### Calculated ionisation energy, electron affinity and minimum direct gap of films with (100) faces that contain tin

The table below gives ionisation energy, electron affinity and minimum direct gap for 7 films with (100) faces that contain tin. All values were obtained from LDA calculations carried out in GPAW 26.7.0. The geometries were taken from a preceding relaxation with PBE.

```
crystal          crystal structure                    film  ionisation energy (eV)  electron affinity (eV)  minimum direct gap (eV)
TiSnPb2O6(100)                I4/m                  11.4 Å                     6.3                     4.3                      2.1
SnO2(100)                        –   7 Å, O at the surface                     8.3                     6.8                      1.5
HfSnO4(100)                   Cmmm                  10.3 Å                     7.6                     6.7                      1.0
SnPbSe2(100)                P4/nmm                   6.5 Å                     4.8                     4.3                      1.0
Si2SnC3(100)                  Imm2                   9.7 Å                     5.4                     5.1                      0.6
SiSn(100)                     Pmm2        14.9 Å, H-capped                     4.4                     3.8                      0.6
Na2ZnSnSb2(100)                  –  9 Å, Sn at the surface                     3.9                     3.7                      0.3
```

A larger electron affinity is mostly accompanied by a higher ionisation energy in this set, though not in every case. Compared with TiSnPb2O6(100), Si2SnC3(100) has a larger electron affinity (5.1 eV versus 4.3 eV) but an ionisation energy that is lower (5.4 eV versus 6.3 eV), contrary to the general tendency.